**Calculated surface energy and density of states near the Fermi level of films that contain aluminium**

Calculations with r2SCAN+D3(BJ)-ATM in the unnamed plane-wave code gave the surface energy and density of states near the Fermi level of 7 films that contain aluminium. The table below shows the results.

```
crystal         crystal structure    film  surface energy (J/m²)  DOS within 0.2 eV of the Fermi level (states/eV per atom)
TiAl2(100)                   Cmmm   3.9 Å                   2.06                                                        0.7
TiAl2Ag(110)               P4/mmm   8.1 Å                   1.68                                                        0.6
HfAl(11-20)               WC type  10.7 Å                   1.63                                                        0.5
ThLuAl6(11-20)              P-6m2   9.4 Å                   1.56                                                        0.5
Al2Cu(010)                   Cmcm  17.5 Å                   1.45                                                        0.3
AlB2(10-11)                P6/mmm   6.1 Å                   1.97                                                        0.3
Al3Pt2(10-10)               P-3m1  14.6 Å                   2.27                                                        0.2
```

Knowing the density of states near the Fermi level of a crystal in this table says little about its surface energy. Among these crystals, the surface energy is highest for Al3Pt2(10-10) and lowest for Al2Cu(010). The values are 2.27 J/m² and 1.45 J/m².